Table of electron affinity, band gap and ionisation energy for films with (110) faces that contain oxygen

The electron affinity, band gap and ionisation energy in this table come from r2SCAN calculations in the unnamed plane-wave code and cover 8 films with (110) faces that contain oxygen. I used structures that had already been relaxed with PBEsol.

\begin{tabular}{lrrrrr}
\hline
crystal & crystal structure & film & electron affinity (eV) & band gap (eV) & ionisation energy (eV) \\
\hline
NbVO4(110) & I4\_1md & 4.7 Å & 4.9 & 0.60 & 5.455 \\
Zn2CuGeO4(110) & – & 8 Å, Ge at the surface & 4.6 & 1.04 & 5.607 \\
Zn2CuPbO4(110) & – & 8 Å, Pb at the surface & 4.4 & 0.37 & 4.786 \\
TiO2(110) & – & 12 Å, O at the surface & 4.4 & 2.67 & 7.082 \\
MgZn2CuO4(110) & – & 8 Å, Mg at the surface & 3.5 & 1.36 & 4.864 \\
Sc2Si2O7(110) & C2/m & 15.2 Å & 2.8 & 4.67 & 7.520 \\
Mg3ZnO4(110) & P4/mmm & 4.2 Å & 2.1 & 2.90 & 5.027 \\
Ca3CdO4(110) & P4/mmm & 9.5 Å & 1.9 & 2.39 & 4.265 \\
\hline
\end{tabular}

I see a general tendency for a larger electron affinity to go with a smaller band gap. One exception is Sc2Si2O7(110): its electron affinity is larger than that of Ca3CdO4(110) (2.8 eV against 1.9 eV), yet its band gap is larger (4.67 eV against 2.39 eV).